# Poisson's ratio and bulk modulus of crystals of space group P2_1/m

Calculated Poisson's ratio and bulk modulus for 7 crystals of space group P2_1/m. Method PET-OMat-S+D3(BJ), program UPET.

<table>
<tr><th>crystal</th><th>Poisson's ratio</th><th>bulk modulus (GPa)</th></tr>
<tr><td>BiSbSe2I2</td><td>0.31</td><td>20.09</td></tr>
<tr><td>Sn2Se3S</td><td>0.28</td><td>37.29</td></tr>
<tr><td>GaIn3Se4</td><td>0.28</td><td>29.08</td></tr>
<tr><td>ZrS3</td><td>0.26</td><td>42.58</td></tr>
<tr><td>TiS3</td><td>0.25</td><td>45.34</td></tr>
<tr><td>HfS3</td><td>0.25</td><td>43.42</td></tr>
<tr><td>WMoSe3S</td><td>0.24</td><td>54.47</td></tr>
</table>

Range of Poisson's ratio: from 0.24 for WMoSe3S to 0.31 for BiSbSe2I2. Crystals with a higher bulk modulus mostly have a lower Poisson's ratio. Mean Poisson's ratio: 0.28 for the 4 crystals that contain selenium, 0.25 for the others.